The table lists the minimum direct gaps of 12 crystals of space group I-4m2, which we calculate with HSE06 in VASP 6.6.1. The structures come from a prior relaxation with PBE. The formula alone fixes the mean atomic mass, so the calculations do not affect it.

```
crystal     minimum direct gap (eV)  mean atomic mass (u)
ZrHfSi2O8                       6.8                    38
TaInSi2O8                       5.5                    40
ZrSiO4                          5.0                    31
YNbSi2O8                        4.2                    30
Zn5TeSe2S2                      2.0                    68
MgCd2Te3                        1.9                   105
Ga5As2P3                        1.9                    59
Cd5Se3S2                        1.6                    86
Cd3Te2S                         1.4                   104
CdPb4Se5                        1.3                   134
Al3As2N                         0.9                    41
Sc2GeTe4                        0.8                    96
```

Where the mean atomic mass is higher, the minimum direct gap is usually smaller. MgCd2Te3 and Al3As2N run against this tendency: MgCd2Te3 has the higher mean atomic mass of the two (105 u against 41 u), yet its minimum direct gap, 1.9 eV, is larger than that of Al3As2N, 0.9 eV. Splitting the table, we find a mean minimum direct gap of 5.4 eV for the 4 crystals that contain silicon and of 1.5 eV for all others.